Calculations with PBEsol in GPAW gave the formation energy, density of states near the Fermi level, degree of spin polarisation near the Fermi level and net spin moment per atom of 12 crystals of space group Fmm2. The table shows the results.

| crystal | formation energy (eV/atom) | DOS within 0.2 eV of the Fermi level (states/eV per atom) | degree of spin polarisation (%) | net moment per atom (μB) |
|---|---|---|---|---|
| Fe3PtB2 | -0.239 | 0.59 | 18 | 1.050 |
| Fe3PdB2 | -0.194 | 0.60 | 18 | 1.047 |
| Fe3CoB2 | -0.355 | 0.72 | 3 | 0.985 |
| MnFe3B2 | -0.366 | 0.99 | 9 | 0.892 |
| FeCo2NiB2 | -0.291 | 1.02 | 48 | 0.656 |
| Li2VSe2 | -0.721 | 0.53 | 91 | 0.599 |
| FeCoNi2B2 | -0.301 | 0.94 | 36 | 0.459 |
| Na2OsBr3Cl3 | -0.951 | 0.51 | 96 | 0.222 |
| Tl2OsBr3Cl3 | -0.681 | 0.50 | 94 | 0.222 |
| K2OsBr3Cl3 | -1.124 | 0.53 | 97 | 0.222 |
| Rb2OsBr3Cl3 | -1.154 | 0.57 | 99 | 0.222 |
| CoNi3B2 | -0.319 | 0.72 | 15 | 0.123 |

FeCo2NiB2 has the highest density of states near the Fermi level in the table, 1.02 states/eV per atom. Tl2OsBr3Cl3 has the lowest, 0.50 states/eV per atom. There is an inverse trend between the density of states near the Fermi level and the degree of spin polarisation near the Fermi level. Crystals with a higher density of states near the Fermi level mostly show a lower degree of spin polarisation near the Fermi level. FeCo2NiB2 and Fe3CoB2 go against this trend. FeCo2NiB2 has the higher density of states near the Fermi level of the two, 1.02 states/eV per atom against 0.72 states/eV per atom. Yet its degree of spin polarisation near the Fermi level is higher: 48 % against 3 %. A mean density of states near the Fermi level of 0.89 states/eV per atom holds for the 3 crystals that contain nickel. The other crystals have a mean density of states near the Fermi level of 0.62 states/eV per atom.